We calculated the formation energy and elastic constant C11 of 6 crystals that contain niobium with vdW-DF-cx, using SIESTA, and the results are listed below.

\begin{tabular}{lrr}
\hline
crystal & formation energy (eV/atom) & C11 (GPa) \\
\hline
NbRh3 (Cu3Au type) & -0.5399 & 439.5 \\
CsNbSe3 (cubic perovskite) & -0.9527 & 136.2 \\
LiNbCl6 (R-3) & -1.6793 & 38.8 \\
BaSrNb2O6 (Fm-3m) & -3.1751 & 365.9 \\
BaCaNb2O6 (Fm-3m) & -3.0979 & 373.7 \\
BaNb2PbO6 (Fm-3m) & -2.7143 & 348.6 \\
\hline
\end{tabular}

The highest elastic constant C11 in the table belongs to NbRh3 (439.5 GPa). The lowest elastic constant C11 belongs to LiNbCl6 (38.8 GPa). Knowing the elastic constant C11 of one of these crystals tells you little about its formation energy. Taking only the 3 crystals that contain oxygen, the mean elastic constant C11 comes to 362.7 GPa. The rest of the table gives 204.8 GPa.